Calculated band gap on the k-point mesh and volume per atom for crystals of space group Fm-3m that contain fluorine

For 8 crystals of space group Fm-3m that contain fluorine we computed the band gap on the k-point mesh and volume per atom with PBE+U in VASP 6.6.1, and the results are collected in the table. Zero stands for any gap under 0.1 eV. Unlike the other columns, the mean atomic mass needs no calculation. It follows from the formula.

| crystal | gap on the k-point mesh (eV) | mean atomic mass (u) | volume per atom (Å³) |
|---|---|---|---|
| Cs2TlFeF6 | 3.2 | 64.0 | 20.61 |
| RbCrTl2F6 | 3.4 | 66.0 | 19.47 |
| Rb2InFeF6 | 1.9 | 45.6 | 19.07 |
| Rb2CrAgF6 | 2.9 | 44.5 | 17.02 |
| Rb2LiCrF6 | 4.1 | 34.4 | 14.49 |
| Rb2LiNiF6 | 2.3 | 35.1 | 14.19 |
| Na2LiCrF6 | 4.2 | 21.9 | 12.05 |
| Zr3CoO4F6 | 2.6 | 36.5 | 11.32 |

Most crystals with a larger volume per atom also show a higher mean atomic mass, but this holds as a tendency rather than a rule. The tendency does not hold for Rb2LiCrF6 and Zr3CoO4F6. The volume per atom of Rb2LiCrF6 is larger, 14.49 Å³ compared with 11.32 Å³, but its mean atomic mass, 34.4 u, is lower than that of Zr3CoO4F6, 36.5 u. In the volume per atom column the two ends are Cs2TlFeF6 and Zr3CoO4F6: Cs2TlFeF6 has the largest volume per atom with 20.61 Å³, and Zr3CoO4F6 the smallest volume per atom with 11.32 Å³.